The table below lists the shear modulus, Poisson's ratio, static permittivity and bulk modulus of 18 crystals of space group Pm-3m, all calculated with PBEsol in VASP 6.6.1.

| crystal | shear modulus (GPa) | Poisson's ratio | static relative permittivity | bulk modulus (GPa) |
|---|---|---|---|---|
| MgZn3O4 | 82.5 | 0.302 | 20.3 | 180.45 |
| Sr3CaO4 | 63.4 | 0.234 | 59.0 | 98.07 |
| Sr3CdF8 | 31.6 | 0.328 | 7.8 | 81.05 |
| Li8SO3 | 45.8 | 0.221 | 9.5 | 66.80 |
| Li8SeO3 | 35.5 | 0.258 | 11.8 | 61.58 |
| SrCa3Se4 | 32.8 | 0.231 | 12.6 | 50.09 |
| Ba4SeS3 | 25.1 | 0.264 | 15.2 | 44.82 |
| Li3AgBr4 | 15.5 | 0.309 | 16.8 | 35.48 |
| NaLi3H4 | 33.7 | 0.116 | 20.5 | 32.60 |
| CsRb3F4 | 13.3 | 0.296 | 8.2 | 28.26 |
| Cs3RbF4 | 11.6 | 0.309 | 10.8 | 26.50 |
| K4BrCl3 | 9.4 | 0.273 | 5.5 | 17.61 |
| K8TeSe3 | 8.2 | 0.287 | 6.2 | 16.49 |
| CsRb3Cl4 | 7.8 | 0.290 | 5.9 | 16.01 |
| Cs3RbCl4 | 7.0 | 0.299 | 6.3 | 15.20 |
| K8Te3Se | 7.4 | 0.288 | 6.1 | 14.98 |
| RbK3H4 | 10.5 | 0.203 | 8.5 | 14.16 |
| Cs3RbH4 | 7.8 | 0.208 | 11.2 | 10.70 |

In this set, Sr3CaO4 has the highest static permittivity, 59.0, and K4BrCl3 the lowest, 5.5. As a rough rule, crystals with a higher shear modulus here also tend to have a higher static permittivity, though not in every case.

Li8SO3 and Li3AgBr4 go against the trend. The shear modulus is higher for Li8SO3 (45.8 GPa versus 15.5 GPa), but the static permittivity of Li8SO3 (9.5) is lower than that of Li3AgBr4 (16.8). Another exception: Sr3CdF8 has a higher shear modulus than Cs3RbH4 (31.6 GPa against 7.8 GPa), but its static permittivity is lower, 7.8 compared with 11.2. If you take the 3 entries that contain strontium, their static permittivity averages 26.5. For the others the average is 10.9.